### Bulk modulus and shear modulus of crystals that contain aluminium

The table below gives the bulk modulus and shear modulus of 9 crystals that contain aluminium. All values come from PET-MAD-S 1.6 calculations carried out in UPET.

| crystal | bulk modulus (GPa) | shear modulus (GPa) |
|---|---|---|
| Al4PN3 (Pm) | 158.58 | 89.16 |
| AlGaPN (Pmm2) | 123.60 | 71.19 |
| YAl2InN4 (I-4) | 157.33 | 63.95 |
| AlAuRu3B7 (Pm) | 125.81 | 54.21 |
| AlGa3P4 (P-43m) | 78.73 | 48.82 |
| Al2Se3 (R-3c) | 82.92 | 41.74 |
| LiAlGeO4 (I-4) | 63.73 | 36.97 |
| Al3GaBiSb3 (Pmm2) | 48.58 | 26.42 |
| Zn4AlGaAg2Se8 (Amm2) | 57.65 | 22.73 |

Al4PN3 shows the highest shear modulus in the table (89.16 GPa), while Zn4AlGaAg2Se8 shows the lowest (22.73 GPa). Crystals with a higher shear modulus mostly have a higher bulk modulus as well. AlGaPN and YAl2InN4 depart from the trend. With a shear modulus of 71.19 GPa, AlGaPN exceeds YAl2InN4 (63.95 GPa), yet the bulk modulus of AlGaPN, 123.60 GPa, is lower than that of YAl2InN4, 157.33 GPa.